Crystals of four elements: density and net spin moment per atom

For 7 crystals of four elements, the density and net spin moment per atom were calculated with PBE using Quantum ESPRESSO 7.5. The results are collected in the following table.

```
crystal     structure  density (g/cm³)  net moment per atom (μB)
MnFeP2O6           Cm             2.87                       0.9
ScFeBi2O6          R3             7.53                       0.5
GaInCo2Cu2      P-6m2             8.80                       0.4
Sr3FeWO7         I4mm             6.17                       0.3
Ca2LaRuO6         R-3             4.82                       0.3
BaV2PbSe6       P-6m2             6.22                       0.2
Rb4CuPBr3       P-6m2             2.96                       0.0
```

The table does not suggest any clear connection between the net spin moment per atom and the density. The largest net spin moment per atom in the table belongs to MnFeP2O6, at 0.9 μB. The smallest belongs to Rb4CuPBr3, at 0.0 μB. Averaged over the 3 crystals that contain iron, the net spin moment per atom is 0.6 μB. For the others the average is 0.2 μB.

PBE usually gives volumes slightly larger than measured, and so densities slightly too low.